## Basal-plane lattice thermal conductivity at 300 K, linear thermal expansion coefficient at 300 K and effective electron mass of crystals that contain sodium

Below are 6 crystals that contain sodium with their basal-plane lattice thermal conductivity at 300 K, linear thermal expansion coefficient at 300 K and effective electron mass, all computed with PBEsol using VASP.

\begin{tabular}{lrrrr}
\hline
crystal & structure & basal-plane lattice thermal conductivity at 300 K (W/(m K)) & linear thermal expansion at 300 K (×10⁻⁶/K) & electron mass (mₑ) \\
\hline
NaMgAs & P4/nmm & 2.78 & 23 & 0.1 \\
NaTlO2 & R-3m & 6.29 & 17 & 0.2 \\
NaInSe2 & R-3m & 2.25 & 20 & 0.3 \\
Na2BrCl & P4/mmm & 2.42 & 40 & 0.3 \\
NaNbSe2 & P6\_3/mmc & 11.19 & 13 & 0.5 \\
NaPN2 & I-42d & 17.36 & 7 & 0.9 \\
\hline
\end{tabular}

NaPN2 has the highest basal-plane lattice thermal conductivity at 300 K in the table (17.36 W/(m K)), and NaInSe2 has the lowest basal-plane lattice thermal conductivity at 300 K (2.25 W/(m K)). A higher basal-plane lattice thermal conductivity at 300 K generally goes with a smaller linear thermal expansion coefficient at 300 K here, though not in every case. The tendency fails for NaMgAs compared with NaInSe2. Its basal-plane lattice thermal conductivity at 300 K is higher (2.78 W/(m K) against 2.25 W/(m K)), but its linear thermal expansion coefficient at 300 K is larger (23 ×10⁻⁶/K against 20 ×10⁻⁶/K).